# Listing of band gaps for crystals that contain caesium

The table lists band gaps for 9 crystals that contain caesium, calculated with PBEsol in Quantum ESPRESSO. A prior relaxation with PBE supplies the structures used here. Unlike the other values, the mean atomic mass follows directly from the formula.

| crystal | mean atomic mass (u) | band gap (eV) |
|---|---|---|
| CsRbI8 (Pc) | 123.4 | 1.7 |
| Cs3BrCl2 (P-3m1) | 91.6 | 4.5 |
| CsTlPb2F6 (R3) | 86.6 | 3.4 |
| Cs4P3Br3 (Cm) | 86.4 | 2.1 |
| CsKPdBr4 (Pmmm) | 85.4 | 1.3 |
| CsKPtC2 (P3m1) | 78.2 | 1.1 |
| Cs2Ge2Br3Cl3 (P-4m2) | 75.7 | 0.8 |
| CsCoCl3 (P6_3/mmc) | 59.6 | 0.0 |
| Cs4PdPtF12 (R-3m) | 59.0 | 1.6 |

Crystals with a larger band gap tend to have a higher mean atomic mass as well. Exceptions exist, among them CsTlPb2F6 and CsRbI8. The band gap of CsTlPb2F6 is larger (3.4 eV versus 1.7 eV), while its mean atomic mass is lower (86.6 u versus 123.4 u). Cs4PdPtF12 and CsKPtC2 likewise go against the tendency. The band gap of Cs4PdPtF12 is larger (1.6 eV against 1.1 eV), while its mean atomic mass is lower (59.0 u against 78.2 u for CsKPtC2). Of all entries, Cs3BrCl2 has the largest band gap, 4.5 eV, and CsCoCl3 the smallest, 0.0 eV.

Whether every crystal listed can be made remains open, since calculations of this kind do not show it. Some exist only on paper.